## Crystals that contain lead, calculated elastic constant C13, Poisson's ratio and transverse speed of sound

Given below: elastic constant C13, Poisson's ratio and transverse speed of sound of 14 crystals that contain lead. All values were calculated with PBEsol, using VASP 6.6.1.

| crystal | structure | C13 (GPa) | Poisson's ratio | transverse speed of sound (km/s) |
|---|---|---|---|---|
| SnPb2S3 | P-3m1 | 46.62 | 0.266 | 2.2 |
| SrPbF4 | R-3m | 57.97 | 0.331 | 2.1 |
| BaHf2PbO6 | P4/mmm | 89.54 | 0.265 | 3.2 |
| LaAgPb2 | P4/nmm | 42.76 | 0.309 | 1.6 |
| SnPb2S3 | I4/mmm | 15.36 | 0.269 | 2.2 |
| Ba2TiPbO6 | P4/mmm | 85.40 | 0.252 | 3.4 |
| WPbO4 | I4_1/a | 52.75 | 0.349 | 1.7 |
| MgPbTeSe | R3m | 38.90 | 0.284 | 2.0 |
| CaPbSe2 | R-3m | 39.95 | 0.260 | 2.2 |
| Al2PbTe4 | I422 | 19.68 | 0.284 | 1.7 |
| ZnPbTe2 | R-3m | 41.36 | 0.337 | 1.6 |
| TiPbBi2O6 | R3 | 63.74 | 0.404 | 1.4 |
| ZrCuPb2 | P4/nmm | 65.57 | 0.343 | 1.7 |
| Pb6SeS5 | P-3m1 | 45.83 | 0.267 | 2.0 |

Crystals with a higher Poisson's ratio mostly have a lower transverse speed of sound. This does not hold for SrPbF4 and Al2PbTe4. The Poisson's ratio of SrPbF4, 0.331, exceeds the 0.284 of Al2PbTe4, but the transverse speed of sound of SrPbF4 is higher: 2.1 km/s against 1.7 km/s. Another exception follows from the values. Poisson's ratio: WPbO4 0.349, LaAgPb2 0.309. Transverse speed of sound: WPbO4 1.7 km/s, LaAgPb2 1.6 km/s. Thus WPbO4 has the higher Poisson's ratio of the two, while its transverse speed of sound is higher. The calculations say nothing about whether every one of these crystals can be made. Some have only been described on paper.